For 15 crystals of three elements, the volume per atom, transverse speed of sound and elastic constant C12 given below were calculated with PET-OMat-S using UPET 0.3.1.

| crystal | volume per atom (Å³) | transverse speed of sound (km/s) | C12 (GPa) |
|---|---|---|---|
| NdSn2Pb (P4/mmm) | 28.34 | 1.2 | 42 |
| TaVC2 (P3m1) | 12.59 | 2.6 | 206 |
| HgAsSe2 (R-3m) | 23.85 | 1.3 | 39 |
| Zr2HfN3 (I4/mmm) | 11.98 | 3.7 | 202 |
| Al4CoPt3 (R3) | 14.21 | 2.6 | 130 |
| PdAs2O6 (P-31m) | 11.11 | 3.3 | 131 |
| Ru3WSi2 (P4/mmm) | 13.36 | 3.3 | 124 |
| NbAl2Co (I-4m2) | 14.64 | 2.6 | 146 |
| Li5InP (P4/mmm) | 17.80 | 2.4 | 19 |
| Mg5HgS6 (P3m1) | 23.71 | 2.5 | 46 |
| Ti2GaMo (P4/mmm) | 15.93 | 2.9 | 113 |
| FeCoPt (I4mm) | 12.98 | 1.7 | 94 |
| MnCuSe2 (P3m1) | 22.43 | 1.2 | 55 |
| Li4WO4 (I4/m) | 10.73 | 2.6 | 63 |
| Co2Ni3Pd (P3m1) | 11.70 | 3.1 | 131 |

A higher transverse speed of sound tends to go with a higher elastic constant C12 in this table. For Ru3WSi2 and TaVC2, the transverse speed of sound is 3.3 km/s and 2.6 km/s, and the elastic constant C12 is 124 GPa and 206 GPa. Here the crystal with the higher transverse speed of sound has the lower elastic constant C12, against the tendency. The highest elastic constant C12 belongs to TaVC2, at 206 GPa. The lowest belongs to Li5InP, at 19 GPa.